Using VASP with r2SCAN, the minimum direct gap and effective electron mass were calculated for 10 crystals that contain selenium. The table shows the results.

```
crystal	structure	minimum direct gap (eV)	electron mass (mₑ)
Rb2CdSe2O6	R-3m	4.68	0.663
Zn5SeS4	I-4m2	2.44	0.180
Ge4Se7S	C2	2.30	1.170
ZnCd5Se5S	Cm	1.14	0.105
Cd4TeSe2S	P-42m	0.95	0.100
Zn2HgSe2S	Imm2	0.85	0.093
Zn2Cd3HgSe6	Cm	0.79	0.083
AlAu2BSe4	I-4	0.70	0.094
Ga2CuPSe2	I-4m2	0.56	0.093
Cu2AgPSe4	I-42m	0.54	0.093
```

Looking at the minimum direct gap column, the largest value belongs to Rb2CdSe2O6 (4.68 eV) and the smallest to Cu2AgPSe4 (0.54 eV). On the whole, the minimum direct gap is larger where the effective electron mass is larger. Against this tendency, AlAu2BSe4 has a larger effective electron mass than Zn2HgSe2S (0.094 mₑ against 0.093 mₑ) and still a smaller minimum direct gap (0.70 eV against 0.85 eV).